Each row is one of 10 point defects in crystals that contain oxygen, and the columns give the outward shift of the neighbours and gap between filled and empty levels. The numbers are calculated, using PBE as implemented in Quantum ESPRESSO.

```json
[
  {"crystal": "CdO", "crystal structure": "zinc blende", "defect": "Cd vacancy, cell of 31 atoms", "mean outward shift of neighbours (Å)": 0.27, "gap between filled and empty levels (eV)": 0.0},
  {"crystal": "NaAlO2", "crystal structure": "R-3m", "defect": "Al vacancy, +1.2% biaxial strain in the (0001) plane, cell of 27 atoms", "mean outward shift of neighbours (Å)": 0.19, "gap between filled and empty levels (eV)": 0.0},
  {"crystal": "AlIn3O6", "crystal structure": "R3", "defect": "In vacancy (site 3 of 3), cell of 39 atoms", "mean outward shift of neighbours (Å)": 0.17, "gap between filled and empty levels (eV)": 0.0},
  {"crystal": "Li2TaNbO6", "crystal structure": "R3", "defect": "Li vacancy (site 2 of 2), cell of 39 atoms", "mean outward shift of neighbours (Å)": 0.11, "gap between filled and empty levels (eV)": 0.0},
  {"crystal": "BaZrO3", "crystal structure": "I4/mcm", "defect": "Zr vacancy, cell of 29 atoms", "mean outward shift of neighbours (Å)": 0.09, "gap between filled and empty levels (eV)": 0.0},
  {"crystal": "ZnCu2O4", "crystal structure": "I4_1/amd", "defect": "Zn-on-Cu antisite, cell of 28 atoms", "mean outward shift of neighbours (Å)": 0.09, "gap between filled and empty levels (eV)": 0.0},
  {"crystal": "MgZn3O4", "crystal structure": "R3m", "defect": "O vacancy (site 1 of 4), cell of 31 atoms", "mean outward shift of neighbours (Å)": -0.16, "gap between filled and empty levels (eV)": 1.3},
  {"crystal": "SiO2", "crystal structure": "C2", "defect": "O vacancy (site 4 of 8), cell of 23 atoms", "mean outward shift of neighbours (Å)": -0.21, "gap between filled and empty levels (eV)": 4.8},
  {"crystal": "Si3GeO8", "crystal structure": "C2", "defect": "O vacancy (site 2 of 4), cell of 23 atoms", "mean outward shift of neighbours (Å)": -0.32, "gap between filled and empty levels (eV)": 4.5},
  {"crystal": "Cu2O", "crystal structure": "Pn-3m", "defect": "O vacancy, cell of 23 atoms", "mean outward shift of neighbours (Å)": -0.33, "gap between filled and empty levels (eV)": 0.9}
]
```

In general, a larger outward shift of the neighbours comes with a smaller gap between filled and empty levels in this table, with some exceptions. One pair that breaks the pattern is the O vacancy in SiO2 and the O vacancy in Cu2O. The outward shift of the neighbours of the O vacancy in SiO2 is -0.21 Å and that of the O vacancy in Cu2O is -0.33 Å, yet the gap between filled and empty levels of the O vacancy in SiO2, 4.8 eV, is larger than the 0.9 eV of the O vacancy in Cu2O. The outward shift of the neighbours is largest for the Cd vacancy in CdO (0.27 Å) and smallest for the O vacancy in Cu2O (-0.33 Å).